# Films that contain sulfur: band gap, electron affinity and ionisation energy

The table covers 20 films that contain sulfur. Their band gap, electron affinity and ionisation energy were not measured but calculated, using HSE06@PBE as implemented in GPAW. The crystal structures had been relaxed with r2SCAN before these calculations.

| crystal | crystal structure | film | band gap (eV) | electron affinity (eV) | ionisation energy (eV) |
|---|---|---|---|---|---|
| PtS(101) | P4_2/mmc | 12.1 Å | 1.36 | 4.8 | 6.21 |
| PbS(11-20) | P6_3mc | 6.2 Å | 1.77 | 3.7 | 5.48 |
| CdPbTeS(11-20) | R3m | 8.4 Å | 1.79 | 3.5 | 5.29 |
| MgPbS2(010) | Pmmn | 8.5 Å | 1.94 | 3.0 | 4.92 |
| BaZrS3(100) | Pnma | 3.5 Å | 1.95 | 3.5 | 5.41 |
| CdHgS2(11-20) | R3m | 8.3 Å | 1.97 | 4.4 | 6.41 |
| CdPbSeS(11-20) | P3m1 | 8.1 Å | 2.11 | 3.8 | 5.87 |
| TlS(101) | I4/mcm | 5.1 Å | 2.20 | 3.3 | 5.48 |
| Ag2S(010) | Cmcm | 10.4 Å | 2.51 | 4.2 | 6.72 |
| BaS(11-20) | NiAs type | 6.6 Å | 2.55 | 2.0 | 4.51 |
| SnS2(110) | I-42d | 11.7 Å | 2.64 | 4.6 | 7.27 |
| Rb2S(111) | antifluorite | 18.1 Å | 2.68 | 1.0 | 3.64 |
| BaMoS4(001) | I4_1/a | 4.1 Å | 2.78 | 3.7 | 6.46 |
| BaSnS2(010) | P2_1/c | 6.2 Å | 2.83 | 1.6 | 4.38 |
| KLuS2(11-20) | R-3m | 6.0 Å | 3.05 | 1.9 | 5.00 |
| Ag2SO4(010) | Fddd | 5.7 Å | 3.14 | 4.5 | 7.69 |
| Mg4Se3S(11-20) | P-6m2 | 8.9 Å | 3.16 | 2.9 | 6.05 |
| BaNa2S2(11-20) | P-3m1 | 13.6 Å | 3.42 | 1.7 | 5.11 |
| Li2S(110) | antifluorite | 6.0 Å | 4.12 | 1.9 | 6.06 |
| BeS(10-10) | wurtzite | 8.9 Å | 4.62 | 2.4 | 7.05 |

- A larger electron affinity tended to go with a higher ionisation energy in this table.
- An example that did not follow was CdPbSeS(11-20) against BeS(10-10). The electron affinity was 3.8 eV for CdPbSeS(11-20) and 2.4 eV for BeS(10-10), yet the ionisation energy of CdPbSeS(11-20) (5.87 eV) was lower than that of BeS(10-10) (7.05 eV).
- The highest ionisation energy in the table belonged to Ag2SO4(010) (7.69 eV), the lowest to Rb2S(111) (3.64 eV).